For 10 crystals that contain sodium we collect here the Debye temperature, heat capacity at 300 K, entropy at 298 K and linear thermal expansion coefficient at 300 K, obtained from calculations with PET-OMAD-S in UPET 0.3.1.

\begin{tabular}{lrrrr}
\hline
crystal & elastic Debye temperature (K) & isobaric heat capacity at 300 K (J/(K·mol of atoms)) & entropy at 298 K (J/(K·mol of atoms)) & linear thermal expansion at 300 K (×10⁻⁶/K) \\
\hline
Na4I3Br (Pm-3m) & 169 & 26.7 & 49.08 & 51.10 \\
KNaTe (P4/nmm) & 176 & 25.3 & 45.39 & 31.51 \\
Na2Te (antifluorite) & 186 & 25.5 & 42.62 & 35.31 \\
K7NaS4 (P-43m) & 241 & 25.1 & 39.40 & 29.66 \\
Na2Se (antifluorite) & 255 & 25.0 & 37.83 & 31.50 \\
Na2In2SeS3 (Cm) & 300 & 24.3 & 34.78 & 21.21 \\
Na2S (antifluorite) & 339 & 24.7 & 32.60 & 32.62 \\
NaNbSe2 (P6\_3/mmc) & 318 & 23.7 & 31.74 & 13.09 \\
Na2O (antifluorite) & 479 & 23.1 & 25.52 & 26.16 \\
NaLi3S2 (Pn-3m) & 385 & 22.7 & 25.18 & 22.69 \\
\hline
\end{tabular}

The Debye temperature is highest for Na2O (479 K) and lowest for Na4I3Br (169 K). On the whole, the Debye temperature is lower in crystals whose entropy at 298 K is higher, although not in every case. A counterexample is provided by Na2S and NaNbSe2. With an entropy at 298 K of 32.60 J/(K·mol of atoms), Na2S lies above NaNbSe2 at 31.74 J/(K·mol of atoms), but its Debye temperature, at 339 K, is higher than the 318 K found for NaNbSe2. A clear group trend appears in Na2O 479 K, Na2S 339 K, Na2Se 255 K, Na2Te 186 K, where the Debye temperature decreases step by step as one element moves down its group.